# Point defects in crystals that contain tellurium: maximum shift of a host atom and outward shift of the neighbours

The table lists the maximum shift of a host atom and outward shift of the neighbours of 15 point defects in crystals that contain tellurium, calculated with rVV10 in the unnamed plane-wave code.

```
crystal,crystal structure,defect,max. shift of a host atom (Å),mean outward shift of neighbours (Å)
Zr3Te2Se4,P3m1,"Se vacancy (site 3 of 4), cell of 35 atoms",0.071,0.070
WMo3Te4Se4,Imm2,"Se vacancy (next to 1 Mo and 2 W), cell of 23 atoms",0.193,-0.094
Mo2Te3Se,P3m1,"Te vacancy (site 3 of 3), cell of 23 atoms",0.065,-0.049
Ga2GeSb2Te7,P3m1,"Sb vacancy (site 2 of 2), cell of 35 atoms",1.681,0.413
PbAs2Te2Se2,R-3m,"As vacancy, cell of 27 atoms",0.308,0.008
In8TeSe6S,P3m1,"Te-on-In antisite (site 2 of 8), cell of 48 atoms",0.375,0.207
GeBiSbTe4,R3m,"Te-on-Ge antisite, cell of 28 atoms",0.377,0.334
Ge4SnTe4Se,R3m,"Ge vacancy (site 4 of 4), cell of 29 atoms",0.170,0.029
Ge3SnTeSe3,Pm,"Ge-on-Te antisite, cell of 32 atoms",0.308,-0.083
GeBi2Te4,R3m,"Ge vacancy, cell of 27 atoms",0.198,-0.042
Ge3SnTe2Se2,Pm,"Te-on-Ge antisite (site 2 of 3), cell of 32 atoms",0.368,0.085
GeBi4Te7,P-3m1,"Bi vacancy (site 1 of 2), cell of 35 atoms",0.234,-0.060
Ge2Sb4Te7Se,Cm,"Se-on-Ge antisite (site 2 of 2), cell of 28 atoms",0.320,0.254
W4Te3Se5,Pm,"Se vacancy (site 4 of 5), cell of 23 atoms",0.185,-0.107
Ge4Sn4TeSe7,Pm,"Te-on-Ge antisite (site 2 of 4), cell of 32 atoms",0.680,0.210
```

The Sb vacancy in Ga2GeSb2Te7 has the largest maximum shift of a host atom in the table, 1.681 Å, and the Te vacancy in Mo2Te3Se has the smallest, 0.065 Å. As a tendency, the outward shift of the neighbours increases with the maximum shift of a host atom, so crystals with a larger maximum shift of a host atom mostly show a larger outward shift of the neighbours. The Ge-on-Te antisite in Ge3SnTeSe3 and the Se vacancy in Zr3Te2Se4 break the pattern. The maximum shift of a host atom is 0.308 Å for the Ge-on-Te antisite in Ge3SnTeSe3 and 0.071 Å for the Se vacancy in Zr3Te2Se4, yet the outward shift of the neighbours of the Ge-on-Te antisite in Ge3SnTeSe3, −0.083 Å, is smaller than the 0.070 Å of the Se vacancy in Zr3Te2Se4. Taking the 3 crystals that contain antimony separately, their mean maximum shift of a host atom is 0.793 Å, compared with 0.263 Å for the remaining crystals.